# Calculated substitution energy and density of states near the Fermi level of point defects in crystals that contain ruthenium

For this report I calculated the substitution energy and density of states near the Fermi level of 13 point defects in crystals that contain ruthenium, using r2SCAN+rVV10 in the unnamed plane-wave code, and the results are gathered in the table below.

<table>
<tr><th>crystal</th><th>crystal structure</th><th>defect</th><th>substitution energy (eV)</th><th>DOS within 0.4 eV of the Fermi level (states/eV per atom)</th></tr>
<tr><td>LuRu2Si2</td><td>I4/mmm</td><td>In-doped, cell of 25 atoms</td><td>2.756</td><td>0.45</td></tr>
<tr><td>Mg3Sc2Ru</td><td>P4/mmm</td><td>Li-doped, cell of 54 atoms</td><td>-0.017</td><td>0.42</td></tr>
<tr><td>Al8CoCuRu2</td><td>P4/mmm</td><td>Pd-doped, cell of 48 atoms</td><td>0.514</td><td>0.33</td></tr>
<tr><td>RuSi</td><td>CsCl type</td><td>Ag-doped, cell of 32 atoms</td><td>4.210</td><td>0.25</td></tr>
<tr><td>TiRu</td><td>CsCl type</td><td>Fe-doped, cell of 32 atoms</td><td>1.315</td><td>0.25</td></tr>
<tr><td>AlRu</td><td>CsCl type</td><td>Bi-doped, cell of 32 atoms</td><td>2.569</td><td>0.56</td></tr>
<tr><td>TaAlCoRu</td><td>P4mm</td><td>Ni-doped, cell of 32 atoms</td><td>0.882</td><td>0.60</td></tr>
<tr><td>ZrRu</td><td>CsCl type</td><td>Mn-doped, cell of 32 atoms</td><td>0.937</td><td>0.28</td></tr>
<tr><td>VRu</td><td>CsCl type</td><td>W-doped, cell of 32 atoms</td><td>1.179</td><td>1.28</td></tr>
<tr><td>Co4RuSi10</td><td>Immm</td><td>Pd-doped, cell of 30 atoms</td><td>0.395</td><td>0.33</td></tr>
<tr><td>Ru</td><td>hcp</td><td>Fe-doped, cell of 36 atoms</td><td>0.420</td><td>0.76</td></tr>
<tr><td>Sr2RuO4</td><td>I4/mmm</td><td>N-doped, cell of 35 atoms</td><td>4.192</td><td>0.50</td></tr>
<tr><td>NiIr2RuSi8</td><td>Cmmm</td><td>Zn-doped, cell of 24 atoms</td><td>2.555</td><td>0.25</td></tr>
</table>

For these crystals, the substitution energy and the density of states near the Fermi level seem to vary independently of each other.

The defects are neutral, and their energies are given for atoms exchanged with the pure elements.